Calculated density of states near the Fermi level and substitution energy for point defects in crystals that contain zirconium

The table lists density of states near the Fermi level and substitution energy for 14 point defects in crystals that contain zirconium, calculated with PBEsol in CP2K.

```
crystal     crystal structure                                                                defect  DOS within 0.4 eV of the Fermi level (states/eV per atom)  substitution energy (eV)
ZrMo2             cubic Laves                                            Ta-doped, cell of 24 atoms                                                        0.6                       0.0
ZrVN2                   P-3m1  Ta-doped, −4.5% biaxial strain in the (0001) plane, cell of 36 atoms                                                        0.5                       0.0
MgZrSb2                  R-3m                                            Sn-doped, cell of 28 atoms                                                        0.5                       0.9
ZrTiTe2N                    –                                     Hf-doped, sheet, cell of 35 atoms                                                        0.4                       0.1
ZrTiSi2Ge2                 C2                                            Cu-doped, cell of 36 atoms                                                        0.4                       1.4
Zr2InN               P6_3/mmc                                            Zn-doped, cell of 32 atoms                                                        0.4                       0.6
ZrTa2C3                 P-3m1                                            Mn-doped, cell of 24 atoms                                                        0.3                       3.5
ZrHfN2                 P4/nmm                                            Cl-doped, cell of 32 atoms                                                        0.3                       4.9
ZrAs                 P6_3/mmc                                             P-doped, cell of 32 atoms                                                        0.3                      -0.9
Zr3VC4                  Pm-3m                                            Ti-doped, cell of 32 atoms                                                        0.3                      -1.6
ZrHfSbAs               P6_3mc                                            Ta-doped, cell of 32 atoms                                                        0.3                       2.0
ZrHfCN                    R3m                                             P-doped, cell of 32 atoms                                                        0.3                       3.3
ZrTaC2                  P-3m1                                            Hf-doped, cell of 36 atoms                                                        0.2                      -0.4
Zr4C3N                   R-3m                                             P-doped, cell of 32 atoms                                                        0.2                       0.4
```

The highest substitution energy in the table belongs to Cl-doped ZrHfN2 (4.9 eV), the lowest to Ti-doped Zr3VC4 (-1.6 eV). The values of substitution energy and density of states near the Fermi level in the table are not related in a clear way. Averaged over the 3 crystals that contain hafnium, the substitution energy is 3.4 eV. Averaged over the rest, it is 0.4 eV. The defects carry no charge, and the pure elements serve as the reservoirs for exchanged atoms.